**Calculated distance to the site's neighbours and maximum gap near the Fermi level for point defects in crystals that contain sulfur**

Calculations with PBEsol in the unnamed plane-wave code provide the distance to the site's neighbours and maximum gap near the Fermi level of 13 point defects in crystals that contain sulfur, which are given in the table below.

| crystal | crystal structure | defect | mean distance to neighbours (Å) | max. gap near the Fermi level (eV) |
|---|---|---|---|---|
| HgSO4 | Pmn2_1 | 25% In | 2.15 | 2.0 |
| Zn2CdHgSe2S2 | Pm | Bi-doped, cell of 32 atoms | 2.76 | 0.8 |
| KAuS | Cmcm | Bi-doped, cell of 24 atoms | 2.65 | 1.1 |
| CdS | rock salt | 3.7% Lu | 2.68 | 0.2 |
| BeS | zinc blende | 12.5% Br | 2.44 | 2.0 |
| GaInS2 | – | Pb-doped, sheet, cell of 36 atoms | 2.78 | 1.0 |
| CuBS2 | I-42d | 6.25% Zn | 2.29 | 1.6 |
| CdPbSeS | R3m | Sb-doped, cell of 28 atoms | 2.64 | 0.9 |
| Zn4Cd8Te4Se5S3 | P1 | 6.25% Au | 2.69 | 0.5 |
| WMoSe2S2 | – | 25% Cl, sheet | 2.50 | 1.1 |
| WS2 | – | 25% V, sheet | 2.35 | 1.5 |
| ZnS | P6_3mc | 16.7% Hg | 2.50 | 0.9 |
| AgGaS2 | I-42d | 6.25% In | 2.46 | 0.9 |

As the distance to the site's neighbours increases, the maximum gap near the Fermi level mostly decreases. Bi-doped KAuS and AgGaS2 with 6.25% In form an exception: with distance to the site's neighbours values of 2.65 Å and 2.46 Å, the maximum gap near the Fermi level of Bi-doped KAuS (1.1 eV) is larger than that of AgGaS2 with 6.25% In (0.9 eV). Likewise, Pb-doped GaInS2 has a larger distance to the site's neighbours than CdS with 3.7% Lu, 2.78 Å as opposed to 2.68 Å, but its maximum gap near the Fermi level of 1.0 eV is larger than that of CdS with 3.7% Lu, which is 0.2 eV.